For 14 crystals that contain sulfur, we calculated minimum direct gaps with PBEsol as implemented in VASP, and the results are collected below. The geometries come from an earlier relaxation with PBE+D3(BJ). The mean atomic mass simply comes from the formula and is not an output of the calculations.

```
crystal,minimum direct gap (eV),mean atomic mass (u)
W3MoSe4S4 (P3m1),1.03,90.97
GaInS2 (R3m),0.85,62.17
WS2 (P6_3/mmc),1.82,82.65
Sn3Se4S2 (Cm),0.62,81.79
W2Mo2Se5S3 (P3m1),1.12,87.55
W3TeS5 (Cm),1.21,93.27
MoS2 (P6_3/mmc),1.71,53.36
MoSeS (P6_3mc),1.59,68.99
ZrHf2S6 (C2/m),0.77,71.17
TiSn3Se4S4 (P3m1),0.32,70.68
SnSeS (P2/m),0.86,76.58
InS (P6_3/mmc),0.72,73.44
SnSeS (P3m1),0.82,76.58
HfSeS (P2/m),0.58,96.51
```

At one end of the minimum direct gap range we find WS2 with 1.82 eV, and at the other end TiSn3Se4S4 with 0.32 eV. In this table, the minimum direct gap and the mean atomic mass show no clear relation to each other. A mean minimum direct gap of 1.36 eV holds for the 4 crystals that contain molybdenum, while the rest average 0.86 eV.